The table below lists the mean nearest-neighbour distance, maximum atomic spin moment, work function and band gap of 6 films that contain magnesium, all calculated with PBEsol in the unnamed plane-wave code.

```
crystal        crystal structure                     film  mean nearest-neighbour distance (Å)  max. spin moment of an atom (μB)  work function (eV)  band gap (eV)
GdMgGa(10-10)              P-62m                   18.8 Å                               2.8728                               7.1               3.191            0.0
Mg4VO5(001)                 I4/m                    6.4 Å                               2.1026                               2.3               2.217            0.0
MgMnGe(100)               P4/nmm                    3.8 Å                               2.4988                               2.8               4.117            0.0
MgFeF4(100)                    –   10 Å, F at the surface                               1.9783                               3.5               5.290            0.0
Mg5Ni2O7(110)                  –  10 Å, Ni at the surface                               2.0350                               1.4               5.619            0.0
Mg3CoO4(110)                   –  12 Å, Co at the surface                               2.0556                               2.3               4.811            0.0
```

Of all entries, GdMgGa(10-10) shows the largest mean nearest-neighbour distance (2.8728 Å). At the other end stands MgFeF4(100), with 1.9783 Å. In general, the mean nearest-neighbour distance falls as the work function rises, though not in every case. One departure concerns GdMgGa(10-10) and Mg4VO5(001). The work function is 3.191 eV for GdMgGa(10-10) and 2.217 eV for Mg4VO5(001), while the mean nearest-neighbour distance is 2.8728 Å and 2.1026 Å respectively, so the mean nearest-neighbour distance of GdMgGa(10-10) is larger despite the larger work function.